Calculations with PBEsol in VASP gave the work function and density of states near the Fermi level of the 10 films with (010) faces shown below. Relaxation of the structures was done separately, with PBE, before the present calculations.

| crystal | crystal structure | film | work function (eV) | DOS within 0.2 eV of the Fermi level (states/eV per atom) |
|---|---|---|---|---|
| LaNiC2(010) | – | 9 Å, C at the surface | 3.5 | 0.478 |
| PdPtSi2(010) | Pmc2_1 | 18.2 Å | 4.9 | 0.434 |
| HfTiSi4(010) | Amm2 | 3.6 Å | 4.6 | 0.970 |
| WMo(010) | Cmmm | 6.7 Å | 4.8 | 0.926 |
| NbW2Mo(010) | Imm2 | 4.5 Å | 4.6 | 1.242 |
| CoTe2(010) | Pnnm | 12.6 Å | 4.8 | 0.545 |
| Ta3Nb(010) | Cmmm | 4.7 Å | 4.6 | 1.354 |
| GaAlSb2(010) | Cm | 5.5 Å | 4.5 | 0.271 |
| Ni2SiGe(010) | Pmc2_1 | 5.7 Å | 4.5 | 0.645 |
| NiGe(010) | Pmmn | 10.1 Å | 4.7 | 0.412 |

Knowing the work function of a crystal in this table says little about its density of states near the Fermi level.